Listed below are the volume per atom, refractive index at 193 nm, extinction coefficient at 193 nm and refractive index at 589 nm of 9 crystals of space group I-42m that contain selenium. All values were calculated at the PBEsol level, with VASP used throughout.

```
crystal     volume per atom (Å³)  refractive index at 193 nm  extinction coefficient at 193 nm  refractive index at 589 nm
ZnCu2SiSe4                20.814                         2.1                             2.222                        3.29
CdCu2GeSe4                22.706                         2.0                             2.087                        2.98
ZnCu2GeSe4                21.457                         2.0                             2.186                        3.06
CdCu2SiSe4                22.003                         2.0                             2.068                        3.34
ZrZnCu2Se4                22.553                         2.0                             1.667                        4.25
Cu2ZnSnSe4                22.724                         1.9                             2.128                        3.11
ZrZnAg2Se4                25.508                         1.9                             1.486                        4.08
Cu2HgSnSe4                24.222                         1.9                             1.935                        2.89
CdCu2SnSe4                24.083                         1.8                             2.107                        3.01
```

The extremes of the volume per atom are given by ZrZnAg2Se4 with 25.508 Å³ at the upper end and by ZnCu2SiSe4 with 20.814 Å³ at the lower end. A tendency is observed for the refractive index at 193 nm to be lower where the volume per atom is larger. Not every pair fits. For ZrZnAg2Se4 the volume per atom is 25.508 Å³ and the refractive index at 193 nm is 1.9. For CdCu2SnSe4 they are 24.083 Å³ and 1.8. The refractive index at 193 nm of ZrZnAg2Se4 is higher, although its volume per atom is larger. Along the series CdCu2SiSe4 22.003 Å³, CdCu2GeSe4 22.706 Å³, CdCu2SnSe4 24.083 Å³, obtained by replacing one element with its heavier group homologues, a steady rise in the volume per atom is observed.